## A look at density of states near the Fermi level and work function across films that contain silicon

Here are 7 films that contain silicon, and for each one we've got the density of states near the Fermi level and work function, computed with revPBE using GPAW 26.7.0. For the structures, we started from ones relaxed with PBEsol.

<table>
<tr><th>crystal</th><th>crystal structure</th><th>film</th><th>DOS within 0.2 eV of the Fermi level (states/eV per atom)</th><th>work function (eV)</th></tr>
<tr><td>ZrTiSi4(010)</td><td>Amm2</td><td>3.6 Å</td><td>0.966</td><td>4.21</td></tr>
<tr><td>NbSi2(0001)</td><td>P6_422</td><td>4.4 Å</td><td>0.558</td><td>4.21</td></tr>
<tr><td>TiSi2(001)</td><td>Fddd</td><td>12.7 Å</td><td>0.556</td><td>3.55</td></tr>
<tr><td>AlCo2Si2(11-20)</td><td>P-3m1</td><td>7.8 Å</td><td>0.550</td><td>4.75</td></tr>
<tr><td>CoSi2(111)</td><td>fluorite</td><td>12.3 Å</td><td>0.514</td><td>4.86</td></tr>
<tr><td>TaWSi4(010)</td><td>Cmmm</td><td>15.9 Å</td><td>0.350</td><td>4.20</td></tr>
<tr><td>Si13Sn2C5(11-20)</td><td>–</td><td>8 Å, Sn at the surface</td><td>0.259</td><td>3.87</td></tr>
</table>

As far as this table goes, work function and density of states near the Fermi level look unrelated. Of all the crystals listed, CoSi2(111) comes out with the largest work function, 4.86 eV, while TiSi2(001) has the smallest, 3.55 eV.